### Computed maximum zone-centre phonon frequency without LO shift, elastic constant C13 and elastic constant C12, crystals that contain mercury

Below are maximum zone-centre phonon frequency without LO shift, elastic constant C13 and elastic constant C12 of 13 crystals that contain mercury. All values come from PBE calculations run in the unnamed plane-wave code.

\begin{tabular}{lrrrr}
\hline
crystal & structure & max. phonon at Γ, no LO shift (cm⁻¹) & C13 (GPa) & C12 (GPa) \\
\hline
HgTe & P3\_221 & 168 & 6 & 1.0 \\
Ga2HgTe4 & I-4 & 202 & 20 & 15.3 \\
ZnHgSiTe4 & I-4 & 340 & 21 & 12.8 \\
MgHgTeSe & P3m1 & 233 & 24 & 32.2 \\
CdHg2Te2Se & P3m1 & 148 & 24 & 28.6 \\
Ga2HgSe4 & I-4 & 239 & 25 & 20.1 \\
Cd3HgSeS3 & P3m1 & 273 & 34 & 42.2 \\
CdHgS2 & P3m1 & 273 & 36 & 43.9 \\
Zn3HgSe2S2 & P3m1 & 301 & 36 & 40.3 \\
Zn3HgSeS3 & P3m1 & 317 & 37 & 44.1 \\
Cd2HgSe2S & I-4m2 & 237 & 41 & 27.6 \\
MnHgS2 & P-4m2 & 273 & 49 & 36.1 \\
FeHgPt2 & P4/mmm & 244 & 134 & 101.6 \\
\hline
\end{tabular}

The elastic constant C12 spans 1.0 GPa (HgTe) to 101.6 GPa (FeHgPt2). As a rule, though not without exceptions, a crystal with a higher elastic constant C12 also has a higher elastic constant C13. Cd3HgSeS3 and Cd2HgSe2S run against this: Cd3HgSeS3 has the higher elastic constant C12 (42.2 GPa against 27.6 GPa), yet its elastic constant C13 is lower, 34 GPa against 41 GPa. Of the entries, 5 contain tellurium. Their elastic constant C12 averages 18.0 GPa, that of the others 44.5 GPa.